### Calculated maximum zone-centre phonon frequency without LO shift and lattice parameter a of crystals with the half-Heusler structure

Calculations with the unnamed code at the r2SCAN+D3(BJ) level yielded the maximum zone-centre phonon frequency without LO shift and lattice parameter a reported below for 7 crystals with the half-Heusler structure.

```json
[
  {"crystal": "MgHgBi", "max. phonon at Γ, no LO shift (cm⁻¹)": 128.7, "a (Å)": 6.93},
  {"crystal": "CeTeO", "max. phonon at Γ, no LO shift (cm⁻¹)": 187.5, "a (Å)": 6.68},
  {"crystal": "MgCuBi", "max. phonon at Γ, no LO shift (cm⁻¹)": 200.7, "a (Å)": 6.31},
  {"crystal": "CeSeO", "max. phonon at Γ, no LO shift (cm⁻¹)": 231.2, "a (Å)": 6.27},
  {"crystal": "CeSO", "max. phonon at Γ, no LO shift (cm⁻¹)": 327.5, "a (Å)": 6.06},
  {"crystal": "LiMgBi", "max. phonon at Γ, no LO shift (cm⁻¹)": 384.0, "a (Å)": 6.44},
  {"crystal": "LiCuS", "max. phonon at Γ, no LO shift (cm⁻¹)": 397.4, "a (Å)": 5.48}
]
```

The lattice parameter a tends to decrease as the maximum zone-centre phonon frequency without LO shift increases, so that crystals whose maximum zone-centre phonon frequency without LO shift is higher mostly show a smaller lattice parameter a. Not all pairs follow the trend. For LiMgBi, the maximum zone-centre phonon frequency without LO shift is higher than for CeSeO (384.0 cm⁻¹ against 231.2 cm⁻¹), while the lattice parameter a of LiMgBi (6.44 Å) is larger than that of CeSeO (6.27 Å). Averaged over the 3 crystals that contain magnesium, the lattice parameter a is 6.56 Å, compared with 6.12 Å for the others.